Computed density of states near the Fermi level and net spin moment per atom of films that contain cobalt

This table covers 9 films that contain cobalt. Its columns show the density of states near the Fermi level and net spin moment per atom. Each value is the result of a calculation with PW91, done in FLEUR MaX-R8.1. These calculations start from structures that were already relaxed with PBE.

```
crystal        crystal structure                     film  DOS within 0.2 eV of the Fermi level (states/eV per atom)  net moment per atom (μB)
Fe2Co(001)                     –  12 Å, Fe at the surface                                                      0.794                     2.333
Co2Ir4P3(111)                  –  10 Å, Co at the surface                                                      0.850                     0.251
Fe3Co2(0001)                   –   8 Å, Co at the surface                                                      0.879                     2.304
Co3Cu(111)            Cu3Au type                    4.1 Å                                                      0.887                     1.342
Co3W(0001)              P6_3/mmc                    8.2 Å                                                      0.944                     0.339
Fe3CoPd(0001)                  –   8 Å, Pd at the surface                                                      0.994                     2.056
FeCo2(0001)            CdI2 type                    6.2 Å                                                      1.132                     2.017
CoRu4(10-10)                   –  12 Å, Co at the surface                                                      1.216                     0.305
FeCoRu(001)                    –  12 Å, Ru at the surface                                                      1.430                     1.511
```

The net spin moment per atom and the density of states near the Fermi level vary here without a clear connection. Split the table in two. The 5 crystals that contain iron average 2.044 μB in net spin moment per atom, the rest 0.559 μB.